Comparing Young's modulus, mean nearest-neighbour distance and elastic constant C33 across crystals of two elements

The table gives calculated Young's modulus, mean nearest-neighbour distance and elastic constant C33 for 12 crystals of two elements. The calculations were done in GPAW 26.7.0 at the r2SCAN level.

| crystal | structure | Young's modulus (GPa) | mean nearest-neighbour distance (Å) | C33 (GPa) |
|---|---|---|---|---|
| SnS2 | I-42d | 21.2 | 2.4071 | 30.77 |
| GeS2 | I-42d | 39.8 | 2.2303 | 45.00 |
| HgS | P6_3mc | 39.0 | 2.5745 | 88.22 |
| HgS | wurtzite | 39.1 | 2.5745 | 88.66 |
| InP | wurtzite | 87.9 | 2.5524 | 136.60 |
| GaAs | wurtzite | 115.1 | 2.4563 | 165.45 |
| TiH2 | I4/mmm | 53.1 | 1.9084 | 167.46 |
| NbAs2 | I4/mmm | 231.2 | 2.7607 | 282.16 |
| NbP2 | I4/mmm | 264.1 | 2.6695 | 435.98 |
| NbB2 | P6/mmm | 513.9 | 2.0078 | 453.24 |
| GeC | wurtzite | 384.9 | 1.9768 | 492.93 |
| VB2 | P6/mmm | 580.5 | 1.9159 | 499.75 |

The highest Young's modulus we found belongs to VB2, at 580.5 GPa. The lowest belongs to SnS2, at 21.2 GPa. Most of the time, the crystals whose Young's modulus is higher are also the ones whose elastic constant C33 is higher. This does not hold for GeS2 and HgS (P6_3mc), though: the Young's modulus of GeS2 is higher (39.8 GPa compared with 39.0 GPa), yet its elastic constant C33 is lower than that of HgS (P6_3mc) (45.00 GPa compared with 88.22 GPa). We split the table into the 4 crystals that contain sulfur and the others. The mean Young's modulus is 34.8 GPa for the first group and 278.8 GPa for the second.